### Refractive index, transverse speed of sound, shear modulus and elastic constant C12 computed for crystals that contain nitrogen

We calculated the refractive index, transverse speed of sound, shear modulus and elastic constant C12 of 8 crystals that contain nitrogen with PBE, using VASP, and the results are collected in the following table.

```
crystal,long-wavelength refractive index,transverse speed of sound (km/s),shear modulus (GPa),C12 (GPa)
YAlN2 (R-3m),2.8,4.10,87.4,133
Sc2GaN3 (P-3m1),3.1,4.51,103.6,123
GaAlN2 (P3m1),2.3,4.92,112.0,120
ScAlInN3 (P-3m1),3.0,4.64,123.8,125
InB3N4 (P-43m),2.4,5.23,141.6,173
MgGeN2 (R-3m),2.5,5.15,141.6,108
AlBN2 (P-4m2),2.2,7.30,177.5,41
BN (zinc blende),2.1,10.53,383.2,170
```

The highest refractive index in the table is that of Sc2GaN3, at 3.1, whereas BN, at 2.1, has the lowest. The refractive index tends to be lower where the transverse speed of sound is higher, although the trend is not strict. Not all crystals follow this pattern. The transverse speed of sound is higher for Sc2GaN3 (4.51 km/s) than for YAlN2 (4.10 km/s), whereas the refractive index of Sc2GaN3 (3.1) is higher than that of YAlN2 (2.8). The 3 crystals that contain boron have a mean refractive index of 2.2, compared with 2.7 for the remainder.